Here we report calculated net spin moment per atom and density of states near the Fermi level for 13 sheets that contain iron. All values come from LDA calculations run in GPAW 26.7.0. Structural relaxation was carried out separately, with rev-vdW-DF2, ahead of these calculations.

| crystal | form | net moment per atom (μB) | DOS within 0.2 eV of the Fermi level (states/eV per atom) |
|---|---|---|---|
| FeBr2 | 5 layers | 1.33 | 1.258 |
| FeCl2 | 3 layers | 1.33 | 0.932 |
| FeI2 | single layer | 1.33 | 1.262 |
| FeClO | single layer | 1.24 | 1.211 |
| Fe2AsI | single layer | 1.21 | 0.583 |
| Fe2AsCl | 4 layers | 1.15 | 0.522 |
| FeTe | 3 layers | 0.98 | 0.838 |
| FeCuCl4 | single layer | 0.83 | 0.599 |
| VFe2Se4 | single layer | 0.82 | 0.875 |
| MnFeP2S6 | single layer | 0.80 | 0.884 |
| FeCuI4 | 2 layers | 0.76 | 1.020 |
| VFeBr6 | single layer | 0.75 | 1.549 |
| Ga2FeS4 | 2 layers | 0.53 | 0.669 |

The net spin moment per atom and the density of states near the Fermi level vary largely independently of each other across the table. For FeCuI4 and VFeBr6 the net spin moment per atom is nearly the same, 0.76 μB and 0.75 μB, whereas the density of states near the Fermi level differs clearly: 1.020 states/eV per atom for FeCuI4 and 1.549 states/eV per atom for VFeBr6.